Ionisation energy, electron affinity and band gap of films that contain lithium

We calculated the ionisation energy, electron affinity and band gap of 6 films that contain lithium. The method was PBE+D3(BJ). The calculations ran in VASP. The structures used here come from an earlier relaxation with PBE.

| crystal | crystal structure | film | ionisation energy (eV) | electron affinity (eV) | band gap (eV) |
|---|---|---|---|---|---|
| LiAlO2(001) | P4_12_12 | 7.9 Å | 6.279 | 2.522 | 3.8 |
| Li3As(110) | Fm-3m | 10.8 Å | 4.000 | 3.015 | 1.0 |
| Na2LiGaAs2(110) | Cmce | 13.9 Å | 4.124 | 3.416 | 0.7 |
| Ca4LiGaAs4(010) | Cm | 4.2 Å | 4.482 | 3.439 | 1.0 |
| LiInO2(001) | I4_1/amd | 9.5 Å | 5.217 | 4.165 | 1.1 |
| LiBiI4(110) | Imma | 12.5 Å | 6.230 | 4.293 | 1.9 |

The band gap ranges from 0.7 eV for Na2LiGaAs2(110) to 3.8 eV for LiAlO2(001). Crystals with a higher ionisation energy mostly have a larger band gap as well. Not every pair follows the trend. For Na2LiGaAs2(110), the ionisation energy is 4.124 eV and the band gap is 0.7 eV. For Li3As(110), they are 4.000 eV and 1.0 eV. So Na2LiGaAs2(110) has the higher ionisation energy but the smaller band gap. The ionisation energy of LiAlO2(001) is 6.279 eV, close to the 6.230 eV of LiBiI4(110). Yet the band gap of LiAlO2(001) is 3.8 eV, while that of LiBiI4(110) is 1.9 eV. Split the table into two groups. The 3 crystals that contain arsenic have a mean band gap of 0.9 eV. The rest have a mean of 2.3 eV.